Maximum shift of a host atom and gap between filled and empty levels of point defects in crystals that contain hafnium, computed values

Listed here are 13 point defects in crystals that contain hafnium together with their maximum shift of a host atom and gap between filled and empty levels, which were computed with PBE+D3(BJ) using VASP.

```
crystal     crystal structure                                                                         defect  max. shift of a host atom (Å)  gap between filled and empty levels (eV)
ZrHf2Se6                P-3m1                                            Hf-on-Zr antisite, cell of 36 atoms                          0.018                                     0.149
ZrHfSe4                 P-3m1  Hf-on-Zr antisite, +1.5% biaxial strain in the (0001) plane, cell of 24 atoms                          0.018                                     0.172
ZrHf2Se3S3               P3m1                              Zr-on-Hf antisite (site 1 of 2), cell of 36 atoms                          0.026                                     0.431
HfSe2               CdI2 type   Cu interstitial, −0.75% biaxial strain in the (0001) plane, cell of 28 atoms                          0.031                                     0.000
HfSn3SeS7                P3m1                               Se-on-S antisite (site 4 of 7), cell of 36 atoms                          0.041                                     0.628
HfS2                CdI2 type       H interstitial, +3% biaxial strain in the (0001) plane, cell of 28 atoms                          0.141                                     0.000
HfSnSe3S                 P3m1                                             S-on-Hf antisite, cell of 24 atoms                          0.143                                     0.547
HfNCl                    R-3m                                                   Hf vacancy, cell of 23 atoms                          0.149                                     0.261
HfAsI                    P3m1      Hf interstitial, −1% biaxial strain in the (0001) plane, cell of 28 atoms                          0.197                                     0.000
HfSnSe4                 P-3m1                                               F interstitial, cell of 25 atoms                          0.522                                     0.000
Hf2Se3S                  P3m1       S interstitial, −2% biaxial strain in the (0001) plane, cell of 25 atoms                          1.036                                     0.136
HfSnS4                  P-3m1                                               S interstitial, cell of 25 atoms                          1.041                                     0.624
ZrHfS4                   P2/m                                               S interstitial, cell of 25 atoms                          1.094                                     0.949
```

Although the gap between filled and empty levels of the Se-on-S antisite in HfSn3SeS7 (0.628 eV) is almost equal to that of the S interstitial in HfSnS4 (0.624 eV), their maximum shifts of a host atom differ markedly, at 0.041 Å and 1.041 Å. Within this set, knowing the gap between filled and empty levels of a crystal says little about its maximum shift of a host atom.